Table of formation energy, volume per atom and net spin moment per atom: crystals of two elements

Below are 8 crystals of two elements. Their formation energy, volume per atom and net spin moment per atom come from PBEsol calculations run in the unnamed code. The mean atomic mass is read off the formula, so it does not depend on the calculations.

| crystal | formation energy (eV/atom) | volume per atom (Å³) | mean atomic mass (u) | net moment per atom (μB) |
|---|---|---|---|---|
| Ni5Pd (C2/m) | 0.0400 | 11.178 | 66.6 | 0.6 |
| TaCo2 (cubic Laves) | -0.2632 | 12.216 | 99.6 | 0.2 |
| VPt (CsCl type) | -0.1984 | 14.585 | 123.0 | 1.0 |
| Ni3O (P6_322) | -0.0495 | 9.924 | 48.0 | 0.2 |
| Mn2Fe3 (C2/m) | 0.0692 | 10.712 | 55.5 | 1.6 |
| EuBi3 (P4/mmm) | -0.5435 | 29.809 | 194.7 | 0.0 |
| VO2 (Pnma) | -2.3821 | 10.415 | 27.6 | 0.3 |
| Ni5Pd (P-3m1) | 0.0898 | 11.268 | 66.6 | 0.6 |

The volume per atom ranges from 9.924 Å³ for Ni3O up to 29.809 Å³ for EuBi3. Crystals with a larger volume per atom mostly have a higher mean atomic mass as well, though not in every case. One case against the tendency: VO2 has a volume per atom of 10.415 Å³ and Ni3O one of 9.924 Å³, but the mean atomic mass of VO2 (27.6 u) is lower than that of Ni3O (48.0 u).